### Calculated elastic constant C12 and Debye temperature of crystals that contain rhenium

Table contents: elastic constant C12 and Debye temperature of 13 crystals that contain rhenium, from r2SCAN calculations performed with the unnamed plane-wave code.

```json
[
  {"crystal": "ReO3", "structure": "ReO3 type", "C12 (GPa)": 54.69, "elastic Debye temperature (K)": 610.56},
  {"crystal": "Ca2LiReO6", "structure": "Fm-3m", "C12 (GPa)": 79.64, "elastic Debye temperature (K)": 500.86},
  {"crystal": "Sr2LiReO6", "structure": "Fm-3m", "C12 (GPa)": 75.83, "elastic Debye temperature (K)": 443.19},
  {"crystal": "Re2W3", "structure": "R-3m", "C12 (GPa)": 247.78, "elastic Debye temperature (K)": 391.63},
  {"crystal": "NbRe2", "structure": "CdI2 type", "C12 (GPa)": 214.57, "elastic Debye temperature (K)": 389.55},
  {"crystal": "Ta2Re3", "structure": "R-3m", "C12 (GPa)": 221.14, "elastic Debye temperature (K)": 376.93},
  {"crystal": "HgReO3", "structure": "cubic perovskite", "C12 (GPa)": 174.49, "elastic Debye temperature (K)": 371.57},
  {"crystal": "Ba2LiReO6", "structure": "Fm-3m", "C12 (GPa)": 74.98, "elastic Debye temperature (K)": 369.15},
  {"crystal": "ReW3", "structure": "P4_2/mmc", "C12 (GPa)": 192.18, "elastic Debye temperature (K)": 356.55},
  {"crystal": "CdRe3Ge2", "structure": "P6/mmm", "C12 (GPa)": 156.05, "elastic Debye temperature (K)": 333.05},
  {"crystal": "LiRePb2O6", "structure": "Fm-3m", "C12 (GPa)": 89.56, "elastic Debye temperature (K)": 306.41},
  {"crystal": "ReTeS", "structure": "F-43m", "C12 (GPa)": 53.17, "elastic Debye temperature (K)": 276.63},
  {"crystal": "CrReO4", "structure": "P-43m", "C12 (GPa)": 79.87, "elastic Debye temperature (K)": 222.34}
]
```

No clear relation between Debye temperature and elastic constant C12 is apparent in this set. Along the series Ca2LiReO6 79.64 GPa, Sr2LiReO6 75.83 GPa, Ba2LiReO6 74.98 GPa, the elastic constant C12 decreases at each step down the group. The 7 crystals that contain oxygen have a mean elastic constant C12 of 89.87 GPa, against 180.81 GPa for the remainder. The elastic constant C12 of Re2W3, 247.78 GPa, is the maximum of the set. The minimum, 53.17 GPa, belongs to ReTeS.